**Computed surface energy, ionisation energy and mean nearest-neighbour distance of selected films with (11-20) faces**

The surface energy, ionisation energy and mean nearest-neighbour distance in this table were calculated for 12 films with (11-20) faces with PBEsol. The calculations were run in VASP.

```
crystal             crystal structure    film  surface energy (J/m²)  ionisation energy (eV)  mean nearest-neighbour distance (Å)
Ca2SbCl(11-20)                   P3m1   9.2 Å                   0.50                    4.09                               2.8139
MgZn3CdSe5(11-20)                 R3m   8.2 Å                   0.36                    5.86                               2.4315
Zn3Cd2Se2S3(11-20)                R3m   6.0 Å                   0.42                    5.97                               2.3389
MgBeHgS3(11-20)                  P3m1   5.8 Å                   0.34                    5.85                               2.2344
Y2O3(11-20)                     P-3m1   7.3 Å                   1.51                    4.39                               2.1570
Sc3AlN4(11-20)                   R-3m   7.8 Å                   2.89                    3.38                               2.0693
Al2TeC(11-20)                     R3m   3.6 Å                   0.56                    5.05                               2.0615
MgZnO2(11-20)                    P3m1   9.8 Å                   1.25                    5.76                               1.9292
KBrO3(11-20)                      R3m   8.9 Å                   0.17                    6.59                               1.8973
InCuO2(11-20)                P6_3/mmc   6.6 Å                   0.91                    4.75                               1.8919
YCuO2(11-20)                     R-3m   5.3 Å                   1.13                    3.50                               1.8908
SiPbC2(11-20)                     R3m  10.2 Å                   0.42                    4.04                               1.8875
```

- The surface energy and the ionisation energy tend to move in opposite directions: a higher surface energy usually comes with a lower ionisation energy.
- MgZnO2(11-20) goes against this trend. Its surface energy is higher than that of SiPbC2(11-20), 1.25 J/m² against 0.42 J/m². Yet its ionisation energy is higher, 5.76 eV against 4.04 eV.
- Among these crystals, Sc3AlN4(11-20) has the highest surface energy, at 2.89 J/m², and KBrO3(11-20) the lowest, at 0.17 J/m².